Computed electron affinity, ionisation energy and minimum direct gap of films with (010) faces

This table lists electron affinity, ionisation energy and minimum direct gap for 6 films with (010) faces. All values were calculated with r2SCAN+D3(BJ) in GPAW 26.7.0. The input structures had been relaxed with PBE.

```
crystal        crystal structure                    film  electron affinity (eV)  ionisation energy (eV)  minimum direct gap (eV)
Cd4Te3Se(010)                 Cm                  11.5 Å                   4.011                     5.7                    1.696
AlGa2As3(010)               Imm2                  18.3 Å                   4.115                     5.4                    1.463
AlGaTlP3(010)               Imm2                   4.0 Å                   3.865                     5.5                    1.634
Ca2BrF3(010)                   –  8 Å, Br at the surface                   3.446                     6.3                    2.829
Ga2Se3(010)                   Cc                  18.0 Å                   4.122                     5.7                    1.591
CaF2(010)                      –   8 Å, F at the surface                   1.984                     8.4                    6.394
```

- A larger minimum direct gap tends to go with a higher ionisation energy.
- AlGaTlP3(010) and Ga2Se3(010) are one exception to this. The minimum direct gap of AlGaTlP3(010) is larger (1.634 eV against 1.591 eV). Its ionisation energy is lower (5.5 eV against 5.7 eV).
- The ionisation energy ranges from 5.4 eV for AlGa2As3(010) to 8.4 eV for CaF2(010).